Each row of the table is one of 13 sheets that contain sulfur, and the columns give the electron affinity and effective hole mass. All values come from calculations with r2SCAN+D3(BJ), run in the unnamed code.

| crystal | form | electron affinity (eV) | hole mass (mₑ) |
|---|---|---|---|
| MoS2 | 4 layers | 4.372 | 0.7 |
| WMoSe2S2 | single layer | 4.053 | 0.5 |
| InS | 2 layers | 4.523 | 4.7 |
| ZnGa2S4 | single layer | 3.711 | 0.6 |
| ZrHf2TiS8 | 3 layers | 5.647 | 0.3 |
| Cu2SO4 | single layer | 3.012 | 2.1 |
| Pt2Sn3S10 | single layer | 4.665 | 0.6 |
| LuBiS2O | 2 layers | 4.128 | 0.1 |
| NbReMoS6 | single layer | 4.606 | 3.0 |
| As2Te2S | 3 layers | 3.991 | 1.0 |
| GaS | 3 layers | 3.818 | 4.8 |
| SnS2 | 3 layers | 5.211 | 2.1 |
| Sb4Se3S3 | 3 layers | 4.917 | 1.2 |

Comparing the effective hole mass with the electron affinity across the table, no clear pattern appears.